The table lists lattice parameter a and density for 7 crystals of space group P-43m that contain tellurium, calculated with MACE-MPA-0+D3(BJ) in MACE 0.3.16. Mean atomic masses are taken from the formulas, not from the calculations.

```
crystal   a (Å)  density (g/cm³)  mean atomic mass (u)
Cd4TeS3    6.04              5.1                    84
Zn4Te3S    5.93              5.4                    85
Zn4TeS3    5.58              4.6                    61
NbCu3Te4   5.86              6.5                    99
VCu3Te4    5.76              6.5                    94
Cd4Te3S    6.36              5.6                   108
Zn3CdTe4   6.23              5.6                   102
```

Where the mean atomic mass is higher, the lattice parameter a is mostly larger as well. The tendency does not hold in every case. Compare NbCu3Te4 and Cd4TeS3: the former has the higher mean atomic mass (99 u against 84 u), but its lattice parameter a is smaller (5.86 Å against 6.04 Å).